Crystals with the half-Heusler structure: band gap and lattice parameter a

In this example we look at 10 crystals with the half-Heusler structure. For each of them the table gives the band gap and lattice parameter a, all calculated with TPSS using VASP 6.6.1.

\begin{tabular}{lrr}
\hline
crystal & band gap (eV) & a (Å) \\
\hline
InIrBi & 0.00 & 6.5448 \\
MgCuSn & 0.00 & 6.1929 \\
MgAgSn & 0.00 & 6.5004 \\
MgAuSn & 0.00 & 6.4762 \\
MgZnSn & 0.00 & 6.3922 \\
InIrP & 0.00 & 6.0923 \\
InIrAs & 0.00 & 6.2109 \\
LiZnN & 0.54 & 4.8959 \\
NbFeSb & 0.60 & 5.9183 \\
LiZnP & 1.28 & 5.7206 \\
\hline
\end{tabular}

There is a clear inverse trend between the lattice parameter a and the band gap. On the whole, the crystals with a larger lattice parameter a show a smaller band gap. An exception can be found in NbFeSb and LiZnN. With 5.9183 Å, NbFeSb has a larger lattice parameter a than LiZnN with 4.8959 Å, yet its band gap (0.60 eV) is larger than the band gap of LiZnN (0.54 eV). If we sort the table by lattice parameter a, InIrBi comes out on top with 6.5448 Å, and LiZnN sits at the bottom with 4.8959 Å.